Below are 9 point defects in crystals that contain germanium. For each, the maximum gap near the Fermi level and defect formation energy are given. The values come from PBEsol calculations in Quantum ESPRESSO.

```
crystal    crystal structure                                               defect  max. gap near the Fermi level (eV)  defect formation energy (eV)
GePbC2                 P-4m2                          C vacancy, cell of 31 atoms                                 0.3                           0.0
K4PtGeF12              P-3m1                     H interstitial, cell of 37 atoms                                 0.9                           0.2
GeO2                  P3_221                     F interstitial, cell of 28 atoms                                 2.2                           0.4
Hf3Ge3N8                  R3                     H interstitial, cell of 29 atoms                                 1.3                           0.5
Zn4SiGeO8                I-4                  Ge-on-Zn antisite, cell of 28 atoms                                 1.4                           1.9
SiGeSn2C4              P-4m2                  Sn-on-Si antisite, cell of 32 atoms                                 1.3                           1.9
GeSnO4                  Cmmm  O vacancy (next to 1 Ge and 2 Sn), cell of 23 atoms                                 1.4                           3.8
Mg2SiGeO6                 R3            O vacancy (site 2 of 2), cell of 39 atoms                                 2.9                           6.0
ZrHfGe2O8                I-4           Ge vacancy (site 2 of 2), cell of 23 atoms                                 3.5                          11.3
```

The maximum gap near the Fermi level ranges from 0.3 eV for the C vacancy in GePbC2 to 3.5 eV for the Ge vacancy in ZrHfGe2O8. As a rule, the maximum gap near the Fermi level is larger where the defect formation energy is higher. The rule is not strict. An exception: the Sn-on-Si antisite in SiGeSn2C4 has a higher defect formation energy than the F interstitial in GeO2 (1.9 eV against 0.4 eV). Its maximum gap near the Fermi level is smaller all the same (1.3 eV against 2.2 eV). Defect energies here are for neutral defects. Atoms are exchanged with the pure elements.